### Formation energy and mean nearest-neighbour distance in a set of crystals that contain titanium

Here we look at 20 crystals that contain titanium. Their formation energy and mean nearest-neighbour distance were calculated with AM05 in VASP and are given in the table. Unlike the other columns, the mean atomic mass is not calculated here but taken from the formula.

```
crystal	formation energy (eV/atom)	mean nearest-neighbour distance (Å)	mean atomic mass (u)
TiAl3 (P6_3/mmc)	-0.3338	2.758	32.20
TiAl3 (I4/mmm)	-0.4112	2.697	32.20
TiCr3N4 (Pm-3m)	-0.7402	2.058	32.49
Ti2AlC (R-3m)	-0.6898	2.288	33.68
Ti3Al4 (I4/mmm)	-0.2107	2.755	35.93
ZrTiV2Si8 (C222)	-0.6215	2.504	38.80
KTiTlF6 (P3m1)	-2.9393	2.119	45.04
TiPd3Si8 (Pm-3m)	-0.2142	2.500	49.32
TiZn (CsCl type)	-0.2108	2.686	56.62
HfTi2MoSi4 (Pm)	-0.7301	2.477	60.31
TiAlCuRh (F-43m)	-0.6128	2.607	60.33
Ti3Co4Pt (R-3m)	-0.4800	2.395	71.80
TiPdGe (P4/nmm)	-0.4778	2.562	75.64
Hf3TiC4 (Cmmm)	-0.9300	2.248	78.92
Ti2TaGe6 (C222)	-0.4817	2.647	79.16
TiAlCuPt (F-43m)	-0.7148	2.634	83.37
TiMo3 (Fm-3m)	-0.1185	2.700	83.93
Ti2Pt2SiGe (P-4m2)	-0.9274	2.536	97.77
Ti5Ir3 (P4/mmm)	-0.7290	2.664	102.00
Hf3TiGe4 (Cmmm)	-0.5838	2.630	109.23
```

TiAl3 (P6_3/mmc) has the largest mean nearest-neighbour distance here, 2.758 Å, while TiCr3N4 has the smallest mean nearest-neighbour distance, 2.058 Å. On the whole, the formation energy goes up with the mean nearest-neighbour distance: where the mean nearest-neighbour distance is larger, the formation energy tends to be higher too. Ti5Ir3 and TiPd3Si8 go against this. Although Ti5Ir3 has the larger mean nearest-neighbour distance of the two, 2.664 Å against 2.500 Å, its formation energy is lower, -0.7290 eV/atom against -0.2142 eV/atom. A similar exception appears for TiAlCuPt and Ti3Co4Pt. Here the mean nearest-neighbour distance of TiAlCuPt is larger, 2.634 Å against 2.395 Å for Ti3Co4Pt, but the formation energy of TiAlCuPt is lower: -0.7148 eV/atom compared with -0.4800 eV/atom.